Point defects in crystals that contain fluorine compared by maximum gap near the Fermi level and maximum atomic spin moment

Each row of the table is one of 7 point defects in crystals that contain fluorine, and the columns give the maximum gap near the Fermi level and maximum atomic spin moment. These values were obtained by calculation with WC in SIESTA 5.4.2.

| crystal | crystal structure | defect | max. gap near the Fermi level (eV) | max. spin moment of an atom (μB) |
|---|---|---|---|---|
| CaHF | half-Heusler | La-doped, cell of 24 atoms | 3.6 | 0.26 |
| CdF2 | fluorite | Cd vacancy, cell of 23 atoms | 3.4 | 0.16 |
| LiAsF6 | R-3 | Si-doped, cell of 32 atoms | 4.7 | 0.16 |
| H4NF | P6_3mc | C-doped, cell of 36 atoms | 3.9 | 0.49 |
| CaF2 | fluorite | F interstitial, cell of 25 atoms | 7.3 | 0.47 |
| InBF4 | Pnma | F vacancy (site 1 of 3), cell of 23 atoms | 2.0 | 0.40 |
| NiSnF6 | R-3 | Pt-doped, cell of 32 atoms | 1.0 | 1.69 |

It is worth checking whether maximum atomic spin moment and maximum gap near the Fermi level are related. In this table they show no clear connection. Start by finding the ends of the range. The F interstitial in CaF2 has the largest maximum gap near the Fermi level in the table, 7.3 eV, and Pt-doped NiSnF6 has the smallest maximum gap near the Fermi level, 1.0 eV.